Summary of volume per atom and formation energy for crystals of space group R3m

For 11 crystals of space group R3m, the volume per atom and formation energy were calculated in SIESTA with PW91, and the table collects the results. With PW91, volumes tend to come out slightly too large and densities correspondingly slightly too low.

| crystal | volume per atom (Å³) | formation energy (eV/atom) |
|---|---|---|
| Ti4MoCN4 | 9.841 | −1.60 |
| K2TaNbO6 | 13.133 | −2.74 |
| ZrSnPb2O6 | 14.758 | −2.06 |
| Al2PN | 15.502 | −0.78 |
| ZrCoSi2Ge2 | 16.851 | −0.30 |
| BaTiPCl | 24.332 | −1.29 |
| Cd4HgSe5 | 29.998 | −0.57 |
| Hg2AsBr | 31.100 | −0.33 |
| In5Sb4N | 32.706 | 0.08 |
| MgCdTe2 | 35.578 | −0.65 |
| Cd4HgTe5 | 36.360 | −0.37 |

In5Sb4N had the highest formation energy, 0.08 eV/atom, and K2TaNbO6 the lowest, −2.74 eV/atom. Where the volume per atom was larger, the formation energy was usually higher too. One exception was MgCdTe2: its volume per atom was larger than that of ZrCoSi2Ge2 (35.578 Å³ against 16.851 Å³), yet its formation energy was lower (−0.65 eV/atom against −0.30 eV/atom). The tendency also failed for Cd4HgTe5 and In5Sb4N. Here Cd4HgTe5 was the crystal with the larger volume per atom, 36.360 Å³ compared with 32.706 Å³, and still its formation energy was lower than that of In5Sb4N: −0.37 eV/atom against 0.08 eV/atom.